Below are calculated values of the longitudinal speed of sound, elastic constant C12, elastic constant C11 and elastic constant C13 for 10 crystals that contain platinum. The method is EAM, and the program is LAMMPS.

```
crystal     structure  longitudinal speed of sound (km/s)  C12 (GPa)  C11 (GPa)  C13 (GPa)
Fe12PdPt3      I4/mmm                                4.19         74     240.34     143.98
FeNi4Pd2Pt       P4mm                                4.61        140     226.12     158.33
FeCoNiPt         P4mm                                4.28        128     265.53     170.45
Pd3Pt5         I4/mmm                                4.49        210     375.95     249.49
NiPdPt           P3m1                                4.48        181     320.53     152.09
Pd5Pt3           R-3m                                4.65        217     361.41     198.98
Fe2NiPt        I4/mmm                                4.26        164     186.99     162.45
AlNi6Pt        P4/mmm                                4.84        142     206.60     136.84
AuPt          WC type                                3.58        143     223.29     127.25
Fe4Ni2PdPt     P4/mmm                                4.43        144     175.16     140.55
```

Most crystals with a higher elastic constant C11 also have a higher elastic constant C13. The rule is not strict. Fe12PdPt3 does not fit the pattern when set beside Fe2NiPt. Its elastic constant C11 is higher (240.34 GPa against 186.99 GPa). Its elastic constant C13 is lower (143.98 GPa against 162.45 GPa). The tendency also fails for AuPt and Fe4Ni2PdPt. Of the two, AuPt has the higher elastic constant C11, 223.29 GPa against 175.16 GPa. Even so, its elastic constant C13 of 127.25 GPa is lower than the value of 140.55 GPa for Fe4Ni2PdPt. At the top of the range in elastic constant C13 stands Pd3Pt5, with 249.49 GPa. At the bottom stands AuPt, with 127.25 GPa.